The table lists the minimum direct gap, electron affinity, surface energy and ionisation energy of 7 films with (101) faces. All values were calculated with PBEsol in CP2K.

```
crystal,crystal structure,film,minimum direct gap (eV),electron affinity (eV),surface energy (J/m²),ionisation energy (eV)
ScAlN2(101),I4_1/amd,7.7 Å,1.6,2.1,1.9,3.398
HfO2(101),P4_2/nmc,11.7 Å,4.4,2.7,1.4,6.960
ZrSiO4(101),I4_1/a,12.9 Å,3.6,2.4,1.7,5.965
Ca4SiGe(101),P4/mmm,4.1 Å,0.8,2.1,0.5,2.722
InTlTe2(101),I4/mcm,10.9 Å,0.9,4.2,0.4,4.700
Bi2SeO2(101),I4/mmm,3.7 Å,1.8,3.5,0.5,5.104
NaGaTe2(101),I4/mcm,7.8 Å,1.2,3.9,0.4,4.981
```

Crystals with a higher surface energy tend to have a smaller electron affinity. Compare HfO2(101) with Ca4SiGe(101). The surface energy of HfO2(101) is higher, at 1.4 J/m² against 0.5 J/m². But its electron affinity is larger, at 2.7 eV against 2.1 eV.